### Computed minimum direct gap and mean nearest-neighbour distance of selected films with (100) faces

This table collects calculated minimum direct gap and mean nearest-neighbour distance for 16 films with (100) faces. All values come from PBEsol calculations carried out in VASP 6.6.1.

```
crystal	crystal structure	film	minimum direct gap (eV)	mean nearest-neighbour distance (Å)
KCdSb(100)	P4/nmm	14.4 Å	0.39	3.0822
Bi2Se3(100)	Pnma	17.5 Å	1.00	2.7807
Hg5TeSe2S2(100)	Imm2	6.5 Å	0.48	2.5800
GaInTeS(100)	Pmn2_1	4.1 Å	0.89	2.5683
AlIn2As3(100)	Imm2	6.3 Å	0.84	2.5186
KLiZnS2(100)	I-4m2	7.8 Å	2.64	2.4761
Ga3SbAs2(100)	Imm2	8.2 Å	0.95	2.4730
Al3In2P5(100)	Imm2	6.0 Å	0.77	2.3850
Ag2GeS3(100)	Cmc2_1	11.7 Å	1.07	2.2912
SrLaGaO4(100)	I4mm	7.7 Å	2.87	2.1088
HfO2(100)	–	10 Å, O at the surface	4.11	1.9944
Ga2PN(100)	Pmn2_1	7.0 Å	1.91	1.9927
ZrTiO4(100)	C2/m	15.2 Å	2.11	1.9629
AlGa2N3(100)	Cmc2_1	14.2 Å	2.36	1.8873
TaAlO4(100)	C2/m	11.6 Å	3.93	1.8653
MgGeN2(100)	Pna2_1	8.2 Å	1.43	1.8497
```

On the whole, the mean nearest-neighbour distance is smaller where the minimum direct gap is larger. The tendency does not hold for SrLaGaO4(100) and MgGeN2(100). With a minimum direct gap of 2.87 eV, SrLaGaO4(100) exceeds MgGeN2(100) (1.43 eV), while its mean nearest-neighbour distance of 2.1088 Å is larger than the 1.8497 Å of MgGeN2(100). Bi2Se3(100) and Al3In2P5(100) also depart from the tendency: Bi2Se3(100) has the larger minimum direct gap (1.00 eV against 0.77 eV), yet its mean nearest-neighbour distance of 2.7807 Å is larger than the 2.3850 Å of Al3In2P5(100). Of the crystals listed, KCdSb(100) has the largest mean nearest-neighbour distance, at 3.0822 Å, and MgGeN2(100) the smallest, at 1.8497 Å.